For 18 lead-doped crystals, the change in volume per atom, distance to the site's neighbours, maximum gap near the Fermi level and substitution energy were calculated in VASP with r2SCAN. The results are tabulated here.

| crystal | crystal structure | defect | change in volume (%) | mean distance to neighbours (Å) | max. gap near the Fermi level (eV) | substitution energy (eV) |
|---|---|---|---|---|---|---|
| Bi2TeO2 | I4/mmm | Pb-doped, cell of 25 atoms | 2.3 | 2.5093 | 0.3 | −0.2 |
| MgSc2S4 | spinel | Pb-doped, cell of 28 atoms | 2.1 | 2.7683 | 1.0 | 5.2 |
| LaYAl2O6 | R32 | Pb-doped, cell of 40 atoms | 6.1 | 2.2250 | 2.2 | 9.5 |
| Al5B2As5P2 | R3m | Pb-doped, cell of 42 atoms | 1.9 | 2.6946 | 0.5 | 2.8 |
| Ga2CuAgSe4 | I-4 | Pb-doped, cell of 32 atoms | 5.4 | 2.8932 | 0.5 | 1.5 |
| Al4As3P | P-43m | Pb-doped, cell of 32 atoms | 2.6 | 2.7445 | 0.9 | 2.4 |
| In2O3 | R-3c | Pb-doped, cell of 30 atoms | 1.9 | 2.3140 | 1.0 | 2.5 |
| SnS2 | I4_1/amd | Pb-doped, cell of 24 atoms | 1.5 | 2.6732 | 0.7 | 1.3 |
| AlCuS2 | I-42d | Pb-doped, cell of 32 atoms | 3.5 | 2.6482 | 1.7 | 3.3 |
| Sc5GaN6 | C2/m | Pb-doped, cell of 36 atoms | 1.6 | 2.3280 | 1.1 | 7.7 |
| Ca2NbBiO6 | Amm2 | Pb-doped, cell of 40 atoms | −0.8 | 2.5834 | 3.4 | 4.1 |
| Ga2TeS2 | I4_1md | Pb-doped, cell of 30 atoms | 3.3 | 2.7982 | 1.2 | 1.7 |
| Ga2Ag2TeSe3 | Fmm2 | Pb-doped, cell of 32 atoms | 2.2 | 2.9734 | 0.2 | 1.0 |
| ScN | zinc blende | Pb-doped, cell of 32 atoms | 2.0 | 2.3564 | 1.7 | 5.7 |
| SrLaAlO4 | I4mm | Pb-doped, cell of 35 atoms | 6.5 | 2.2219 | 2.3 | 9.2 |
| InF3 | R-3c | Pb-doped, cell of 32 atoms | 1.4 | 2.2313 | 2.5 | 2.9 |
| In5As2P3 | Imm2 | Pb-doped, cell of 30 atoms | 1.7 | 2.7478 | 0.2 | 1.5 |
| Lu3GaO6 | R-3 | Pb-doped, cell of 40 atoms | 3.8 | 2.2745 | 1.9 | 4.7 |

Where the substitution energy is higher, the maximum gap near the Fermi level is usually larger too. Pb-doped Sc5GaN6 runs against this: its substitution energy is higher than that of Pb-doped InF3 (7.7 eV against 2.9 eV), yet its maximum gap near the Fermi level is smaller (1.1 eV against 2.5 eV). Of the listed crystals, 3 contain phosphorus. Their mean maximum gap near the Fermi level is 0.5 eV, against 1.4 eV for the remainder. Defects are neutral. Energies refer to atoms exchanged with the pure elements.